### Crystals of space group P-3m1: calculated formation energy and shear modulus

Calculations with PBE in the unnamed code yielded the formation energy and shear modulus of 7 crystals of space group P-3m1, which are listed below.

```
crystal,formation energy (eV/atom),shear modulus (GPa)
Ti3Al2W3C4,-0.5218,143.15
Eu3Te2S,-1.8291,26.99
TaRuN2,-0.2383,125.37
Cs2CoNiCl6,-1.2485,7.08
ScInCu2O4,-1.7360,41.42
Zn2PbSe2S,-0.4287,24.72
Ba2SrTi3O9,-3.1039,106.27
```

The shear modulus and the formation energy appear to be unrelated in this table. The formation energy is highest for TaRuN2 (-0.2383 eV/atom) and lowest for Ba2SrTi3O9 (-3.1039 eV/atom).